**Calculated minimum optical phonon frequency and Poisson's ratio of crystals of four elements**

Here are 15 crystals of four elements with their minimum optical phonon frequency and Poisson's ratio. Every value comes from a MACE-MPA-0 calculation run in MACE 0.3.16.

```
crystal	min. optical phonon at Γ (cm⁻¹)	Poisson's ratio
K2TaNbO6 (Fm-3m)	-137.9	0.2351
LiSnNO (Pca2_1)	95.0	0.2596
ZrTaNb2N4 (P3m1)	102.0	0.2773
NbCrCN (P4/mmm)	-133.0	0.2808
SrHf2PbS6 (Amm2)	19.7	0.2870
CsYHf2O6 (P4/mmm)	-156.4	0.2896
Al2Ga6As7P (P3m1)	29.4	0.2979
VW2Mo3C6 (P3m1)	63.1	0.3010
MgGeAsN (P3m1)	144.3	0.3031
ZrSiSnC (Pmn2_1)	50.2	0.3080
Ga2InB2P5 (I-4m2)	57.4	0.3139
AlInC3N6 (R3c)	73.9	0.3149
BaBiAsO6 (P312)	77.7	0.3188
YTiSO2 (P4/mmm)	-252.6	0.3335
TiAlCoIr (Pmmm)	133.4	0.3501
```

Whatever the minimum optical phonon frequency, the Poisson's ratio seems to go its own way in this table.

Imaginary phonon frequencies are written as negative values in the table below. Any such value is a sign that the structure cannot stay stable in this form.